Computed distance to the site's neighbours, substitution energy and change in volume per atom across tin-doped crystals

Below you'll find distance to the site's neighbours, substitution energy and change in volume per atom of 11 tin-doped crystals, as calculated with PBEsol in GPAW.

```
crystal   crystal structure                                                               defect  mean distance to neighbours (Å)  substitution energy (eV)  change in volume (%)
Al2SbP                  R3m                                           Sn-doped, cell of 28 atoms                            2.588                      1.04                -0.213
CdTe            zinc blende                                           Sn-doped, cell of 32 atoms                            3.022                      1.15                 1.973
LiGa2Pt             Heusler                                           Sn-doped, cell of 32 atoms                            2.731                      0.57                 1.781
LiGaAg2             Heusler                                           Sn-doped, cell of 32 atoms                            2.821                      0.14                 1.921
RuAs2                  Pnnm                                           Sn-doped, cell of 24 atoms                            2.608                      1.16                 1.802
Si5Ge2C                Pmm2                                           Sn-doped, cell of 32 atoms                            2.411                      0.13                 1.496
Nb6BiSb                Pm-3                                           Sn-doped, cell of 32 atoms                            2.945                      0.43                 0.190
AlGa2As3              I-4m2  Sn-doped, −1.2% biaxial strain in the (001) plane, cell of 30 atoms                            2.621                      1.44                 1.652
Hf3Ge2               P4/mbm                                           Sn-doped, cell of 30 atoms                            2.846                      1.15                 1.420
CoGe                  P2_13                                           Sn-doped, cell of 32 atoms                            2.700                      0.88                 1.738
Al2AsP                  R3m                                           Sn-doped, cell of 28 atoms                            2.572                      1.74                 0.999
```

Comparing substitution energy with distance to the site's neighbours across the table, I don't see a clear pattern. For Sn-doped Si5Ge2C the substitution energy is 0.13 eV, the lowest in the set, whereas Sn-doped Al2AsP reaches 1.74 eV, the highest. Each defect is neutral, and the energies assume atoms are exchanged with the pure elements.